# Volume per atom and density for a set of crystals of four elements

Listed are 7 crystals of four elements together with their volume per atom and density. The numbers come from calculations with r2SCAN+D3(BJ), run in VASP. The mean atomic mass in the table is taken from the formula, not from the calculations.

| crystal | structure | volume per atom (Å³) | mean atomic mass (u) | density (g/cm³) |
|---|---|---|---|---|
| K2SrH2Br2 | P4/mmm | 31.8 | 46.81 | 2.45 |
| Zr4HfPtS12 | C2/m | 22.1 | 62.40 | 4.68 |
| MgZnBrN | R3m | 14.7 | 45.90 | 5.17 |
| TiWSe2S2 | P3m1 | 19.8 | 75.63 | 6.34 |
| Ga4Au4Se7S | P3m1 | 25.6 | 103.23 | 6.70 |
| NbW3Se4S4 | Cm | 19.6 | 90.71 | 7.70 |
| W4TeSe4S3 | Cm | 20.3 | 106.25 | 8.71 |

There is a general tendency for a higher mean atomic mass to go with a higher density. Do not expect it to hold for every pair. The trend does not hold for K2SrH2Br2 compared with MgZnBrN. Although K2SrH2Br2 has the higher mean atomic mass, 46.81 u against 45.90 u, its density of 2.45 g/cm³ is lower than the 5.17 g/cm³ of MgZnBrN. For K2SrH2Br2 against MgZnBrN, the heavier atoms are outweighed by the larger volume per atom: 31.8 Å³ for K2SrH2Br2 and 14.7 Å³ for MgZnBrN. Since density is mean atomic mass divided by volume per atom, K2SrH2Br2 is the less dense crystal. The 4 crystals that contain selenium have a mean density of 7.36 g/cm³. The others average 4.10 g/cm³.